### Crystals of space group P2/c that contain oxygen and their calculated lattice parameter b, lattice parameter c and net spin moment per atom

The entries in the table are the lattice parameter b, lattice parameter c and net spin moment per atom of 8 crystals of space group P2/c that contain oxygen, computed with r2SCAN in the unnamed plane-wave code. The column with the mean atomic mass is taken from the formula of each crystal rather than computed.

| crystal | b (Å) | mean atomic mass (u) | c (Å) | net moment per atom (μB) |
|---|---|---|---|---|
| MnWO4 | 5.7540 | 50 | 4.984 | 0.833 |
| NbMnO4 | 5.6711 | 35 | 4.952 | 0.667 |
| NiWO4 | 5.6605 | 51 | 4.903 | 0.333 |
| NbFeO4 | 5.6295 | 35 | 4.981 | 0.833 |
| GdTaO4 | 5.5143 | 67 | 5.356 | 1.167 |
| CuWO4 | 5.5121 | 52 | 5.071 | 0.167 |
| DyTaO4 | 5.4717 | 68 | 5.322 | 0.833 |
| NbNiO4 | 5.4334 | 36 | 5.028 | 0.167 |

There is a general tendency in the table for the lattice parameter c to be larger when the mean atomic mass is higher. An exception is found in NiWO4 and NbFeO4, where the crystal with the higher mean atomic mass, NiWO4 (51 u against 35 u), has the smaller lattice parameter c, 4.903 Å against 4.981 Å. The largest lattice parameter c in the table belongs to GdTaO4 (5.356 Å), the smallest to NiWO4 (4.903 Å).